The Fermi velocity, mean nearest-neighbour distance, formation energy and density of states near the Fermi level of 6 crystals that contain antimony follow, all computed in GPAW 26.7.0 with PBEsol.

| crystal | mean Fermi velocity (×10⁵ m/s) | mean nearest-neighbour distance (Å) | formation energy (eV/atom) | DOS within 0.2 eV of the Fermi level (states/eV per atom) |
|---|---|---|---|---|
| CuSbSe2 (P3m1) | 3.998 | 2.4693 | 0.0050 | 0.492 |
| AlSbAs2 (P-4m2) | 5.496 | 2.5458 | 0.0815 | 0.371 |
| NiAuSnSb (P3m1) | 7.303 | 2.6272 | -0.2488 | 0.424 |
| InCuAuSb (P3m1) | 10.027 | 2.6684 | -0.1306 | 0.308 |
| LiMgSb (half-Heusler) | 5.736 | 2.7337 | -0.3753 | 0.207 |
| HgSiSb2 (P4/mmm) | 9.489 | 3.0297 | 0.2467 | 0.418 |

As a rule, where the Fermi velocity is higher, the mean nearest-neighbour distance is larger too. Compare NiAuSnSb with LiMgSb: the Fermi velocity of NiAuSnSb is higher at 7.303 ×10⁵ m/s (against 5.736 ×10⁵ m/s), but its mean nearest-neighbour distance of 2.6272 Å is smaller than the 2.7337 Å of LiMgSb. The largest mean nearest-neighbour distance belongs to HgSiSb2 (3.0297 Å), the smallest to CuSbSe2 (2.4693 Å).